Single layers that contain bromine: band gap, ionisation energy and electron affinity

Each row gives band gap, ionisation energy and electron affinity for one of 9 single layers that contain bromine. The numbers were calculated with r2SCAN, using GPAW 26.7.0. The geometries come from an earlier relaxation with PBEsol.

| crystal | band gap (eV) | ionisation energy (eV) | electron affinity (eV) |
|---|---|---|---|
| TiCdBr3Cl3 | 2.0 | 7.6 | 5.6 |
| YBrO | 5.4 | 7.6 | 2.1 |
| BiBrO | 2.9 | 7.5 | 4.6 |
| TiCdBr6 | 1.8 | 7.3 | 5.6 |
| CrBr2Cl | 2.3 | 6.9 | 4.6 |
| CrBr3 | 2.3 | 6.9 | 4.6 |
| Cr3CoS4Br4 | 0.2 | 6.3 | 6.1 |
| AlGaPBr | 0.7 | 5.6 | 4.9 |
| Al2PBr | 0.8 | 5.0 | 4.2 |

The ionisation energy tends to follow the band gap. Higher values of one mostly come with higher values of the other. The tendency does not hold for Al2PBr compared with Cr3CoS4Br4. Al2PBr has the larger band gap, 0.8 eV against 0.2 eV. Its ionisation energy of 5.0 eV is still lower than the 6.3 eV of Cr3CoS4Br4.